Listed here are 9 crystals of space group I4/mmm with their effective hole mass, effective electron mass and band gap, calculated at the mBJ level using VASP 6.6.1. The geometry of each crystal comes from a prior relaxation with r2SCAN.

| crystal | hole mass (mₑ) | electron mass (mₑ) | band gap (eV) |
|---|---|---|---|
| Sc3Ga2N5 | 0.41 | 0.4 | 1.49 |
| Sr2Ca2As2O | 0.48 | 0.4 | 1.85 |
| Sr2ZnP2 | 0.51 | 0.5 | 1.21 |
| Th2SeN2 | 0.52 | 1.0 | 2.64 |
| Zr2Pb3O7 | 0.64 | 0.5 | 3.11 |
| SiPb2O4 | 0.86 | 0.4 | 2.43 |
| Li2La2Si3O10 | 1.20 | 2.6 | 3.78 |
| Na2La2Si3O10 | 1.22 | 4.6 | 3.92 |
| Sr2SnO4 | 1.64 | 0.4 | 4.46 |

Crystals with a larger band gap mostly have a larger effective hole mass as well. Compared with Sr2ZnP2, Sc3Ga2N5 has a larger band gap, 1.49 eV against 1.21 eV. Its effective hole mass, however, is smaller: 0.41 mₑ for Sc3Ga2N5 and 0.51 mₑ for Sr2ZnP2. The band gap ranges from 1.21 eV for Sr2ZnP2 to 4.46 eV for Sr2SnO4. Of the crystals in the table, 6 contain oxygen. Their mean band gap is 3.26 eV, compared with 1.78 eV for the remaining ones.